Using Quantum ESPRESSO 7.5 at the r2SCAN level, the band gaps were computed for 11 crystals that contain oxygen, and the table below reports them. Before these calculations, the crystal structures had been relaxed with a different method, PBE. While the other values are calculated, the mean atomic mass is simply obtained from the chemical formula.

```json
[
  {"crystal": "SiO2 (C2/c)", "mean atomic mass (u)": 20.0, "band gap (eV)": 6.14},
  {"crystal": "LiTaO3 (R-3)", "mean atomic mass (u)": 47.2, "band gap (eV)": 4.57},
  {"crystal": "LaYO3 (P-3m1)", "mean atomic mass (u)": 55.2, "band gap (eV)": 4.48},
  {"crystal": "ZrHfSiO6 (P3m1)", "mean atomic mass (u)": 43.8, "band gap (eV)": 2.82},
  {"crystal": "Ti2N2O (Cmc2_1)", "mean atomic mass (u)": 27.9, "band gap (eV)": 2.46},
  {"crystal": "CaTiO3 (cubic perovskite)", "mean atomic mass (u)": 27.2, "band gap (eV)": 2.42},
  {"crystal": "ZrHfTiO6 (P3m1)", "mean atomic mass (u)": 46.0, "band gap (eV)": 2.32},
  {"crystal": "MgZnO2 (P4/mmm)", "mean atomic mass (u)": 30.4, "band gap (eV)": 2.16},
  {"crystal": "CuScO2 (P3m1)", "mean atomic mass (u)": 35.1, "band gap (eV)": 1.67},
  {"crystal": "KCuO (P4/mmm)", "mean atomic mass (u)": 39.5, "band gap (eV)": 0.66},
  {"crystal": "Ba2TaRuO6 (Fm-3m)", "mean atomic mass (u)": 65.3, "band gap (eV)": 0.00}
]
```

Of the crystals in the table, SiO2 has the largest band gap, at 6.14 eV, and Ba2TaRuO6 the smallest band gap, at 0.00 eV. In this table, mean atomic mass and band gap show no clear relation to each other.